For 8 crystals of space group P-6m2, density of states near the Fermi level, Fermi velocity and volume per atom were computed at the optB88-vdW level using SIESTA 5.4.2 and are summarized in the table. Mean atomic masses are derived from the formulae and do not result from the calculations.

```
crystal  DOS within 0.2 eV of the Fermi level (states/eV per atom)  mean Fermi velocity (×10⁵ m/s)  volume per atom (Å³)  mean atomic mass (u)
TaNbC2                                                       0.845                            3.44                11.711                    74
Co2GeP                                                       0.628                            4.78                12.985                    55
BaAlSi                                                       0.544                            4.43                28.038                    64
Ni2GeP                                                       0.535                            5.29                13.480                    55
BeSiP2                                                       0.481                            6.25                17.093                    25
ZrNbN2                                                       0.389                            4.12                11.478                    53
Al3Ag                                                        0.329                           10.59                17.157                    47
ZnSnN2                                                       0.300                            2.64                15.643                    53
```

Among the listed crystals, density of states near the Fermi level is highest for TaNbC2 (0.845 states/eV per atom) and lowest for ZnSnN2 (0.300 states/eV per atom). Crystals with a higher mean atomic mass tend to have a higher density of states near the Fermi level. Compared with BeSiP2, ZnSnN2 has a higher mean atomic mass (53 u against 25 u), while its density of states near the Fermi level is lower (0.300 states/eV per atom against 0.481 states/eV per atom).